### Results for crystals that contain silicon: densities of states near the Fermi level

The table below lists the densities of states near the Fermi level of 14 crystals that contain silicon, calculated with vdW-DF in SIESTA. The geometries used here come from an earlier relaxation with PBEsol. For clarity, the mean atomic mass is derived from the formula and is not a calculated result.

```
crystal,structure,DOS within 0.2 eV of the Fermi level (states/eV per atom),mean atomic mass (u)
Si3GeC2,I-4m2,0.19,30.15
NbSiC2,R3m,0.47,36.25
Si3Ge2C,P3m1,0.10,40.25
TiSi2SnC2,P3m1,0.41,41.13
CoSi,CsCl type,0.89,43.51
La2CoSiO6,P4/mmm,0.21,46.08
CoNiSi,P3m1,0.72,48.57
CoNiWSi6,P3m1,0.28,52.22
Ti3PtSi4,Pm,0.62,56.38
TaSiC2,R3m,0.39,58.26
PdSi,Pmmn,0.25,67.25
TiTaSi2Ge2,C2,0.30,71.71
HfSi2,Cmcm,0.22,78.22
WSi2,I4/mmm,0.08,80.00
```

Of the crystals listed, CoSi has the highest density of states near the Fermi level, at 0.89 states/eV per atom, while WSi2 has the lowest, at 0.08 states/eV per atom. The mean atomic mass and the density of states near the Fermi level vary largely independently of each other in these data.